Given below are Young's modulus and elastic constant C33 of 9 crystals that contain cadmium, as calculated with LDA using SIESTA.

| crystal | structure | Young's modulus (GPa) | C33 (GPa) |
|---|---|---|---|
| CdAgN | P-6m2 | 58.9 | 291 |
| AlCdS2F | P4/mmm | 130.6 | 256 |
| ZnCd2F6 | P-3m1 | 81.2 | 171 |
| HgCdSe2 | P4/mmm | 86.2 | 151 |
| Cd2HgSeS2 | P3m1 | 39.4 | 97 |
| ZnCdHgTe3 | P3m1 | 46.9 | 93 |
| MgCd2Se3 | P3m1 | 40.6 | 87 |
| InCdBiTe | R3m | 43.0 | 76 |
| MgCdSe2 | P-4m2 | 41.4 | 63 |

Of all entries, CdAgN has the highest elastic constant C33 (291 GPa) and MgCdSe2 the lowest (63 GPa). Where the elastic constant C33 is higher, the Young's modulus is usually higher as well.

The trend is not followed by Cd2HgSeS2 and InCdBiTe. The elastic constant C33 of Cd2HgSeS2 is higher (97 GPa, against 76 GPa for InCdBiTe), while the Young's modulus of Cd2HgSeS2, at 39.4 GPa, is lower than the 43.0 GPa of InCdBiTe. The 4 crystals that contain selenium have a mean elastic constant C33 of 100 GPa, the others a mean of 177 GPa.